Listed below are 14 films with (010) faces and their surface energy and net spin moment per atom, each computed in the unnamed plane-wave code with PBEsol.

| crystal | crystal structure | film | surface energy (J/m²) | net moment per atom (μB) |
|---|---|---|---|---|
| FeCo(010) | Imma | 5.9 Å | 2.71 | 2.225 |
| Fe3NiPdPt(010) | Amm2 | 7.4 Å | 2.47 | 1.685 |
| Na2MnCl4(010) | Pbam | 11.8 Å | 0.26 | 0.714 |
| Ti2CrN3(010) | Immm | 8.3 Å | 1.32 | 0.367 |
| NiWO4(010) | P2/c | 16.9 Å | 1.14 | 0.333 |
| NbVO4(010) | P2_1/c | 9.4 Å | 0.99 | 0.333 |
| NiCu2Pt(010) | C2/m | 3.9 Å | 2.30 | 0.252 |
| CoCu5Pt(010) | Cm | 6.5 Å | 2.03 | 0.249 |
| MgVO3(010) | Cmcm | 10.1 Å | 0.81 | 0.200 |
| Ti3CrN4(010) | C2/m | 7.4 Å | 2.78 | 0.188 |
| NbNiO4(010) | P2/c | 10.9 Å | 1.33 | 0.172 |
| Nb2VWO8(010) | Cmm2 | 10.2 Å | 1.03 | 0.165 |
| CuWO4(010) | P2/c | 5.5 Å | 0.32 | 0.159 |
| Co2Pd4Si3(010) | Amm2 | 15.5 Å | 2.25 | 0.118 |

The lowest surface energy was calculated for Na2MnCl4(010), 0.26 J/m², whereas Ti3CrN4(010) reaches the highest surface energy in the set, 2.78 J/m². Within this set, the net spin moment per atom cannot be inferred from the surface energy in any clear way. Averaged over the 6 crystals that contain oxygen, the surface energy is 0.94 J/m². For the remaining crystals the mean is 2.02 J/m².